## Calculated volume per atom and density of crystals that contain indium

The calculations cover 10 crystals that contain indium. They were run with r2SCAN in the unnamed code. The table collects the resulting volume per atom and density.

```
crystal            volume per atom (Å³)  density (g/cm³)
Sc2Al2InN5 (C2/m)                10.451              5.2
Sr2InCu3O7 (Pmmm)                12.172              6.2
In2O3 (Ia-3)                     13.101              7.0
AlIn5N6 (Pmm2)                   14.619              6.5
ScIn3N4 (R3m)                    15.295              6.0
InAg6Sn (P4/mmm)                 18.617              9.8
In4Cu3 (I4/mmm)                  19.200              8.0
In3BP3N (Amm2)                   19.232              5.0
NaInO (P-42m)                    21.421              4.0
In5Ag2 (C2/m)                    22.859              8.2
```

The density is highest for InAg6Sn (9.8 g/cm³). It is lowest for NaInO (4.0 g/cm³). There is no clear tendency linking the density to the volume per atom here. Recall the basic relation. Density is mass per atom over volume per atom. For u and Å³, the factor 1.6605 yields g/cm³. The mean density is 5.7 g/cm³ for the 4 crystals that contain nitrogen. It is 7.2 g/cm³ for the others.